The lattice parameter a, transverse speed of sound and longitudinal speed of sound of 10 crystals of space group P4/mbm were computed at the MACE-MPA-0 level with MACE. The table below gives the results.

```
crystal     a (Å)  transverse speed of sound (km/s)  longitudinal speed of sound (km/s)
ScAlO3     5.1431                              5.32                                9.32
NaSbO3     5.4671                              4.22                                7.02
MnCr2B2    5.4993                              5.26                                8.71
Sr2TiRuO6  5.5526                              3.43                                6.64
NbRuPb2O6  5.7427                              2.41                                5.09
SrHfO3     5.7839                              3.61                                6.17
HfPbO3     5.8265                              2.90                                5.25
SrZrO3     5.8414                              4.08                                7.07
Nb2MnB2    5.8637                              4.63                                8.09
La2Cu2Ag   7.7242                              1.62                                3.33
```

The transverse speed of sound was highest for ScAlO3, with 5.32 km/s, and lowest for La2Cu2Ag, with 1.62 km/s. Crystals with a higher transverse speed of sound mostly had a higher longitudinal speed of sound as well. An exception appeared between NaSbO3 and SrZrO3. The transverse speed of sound was 4.22 km/s for NaSbO3 and 4.08 km/s for SrZrO3, but the longitudinal speed of sound was 7.02 km/s and 7.07 km/s, so the longitudinal speed of sound of NaSbO3 was lower.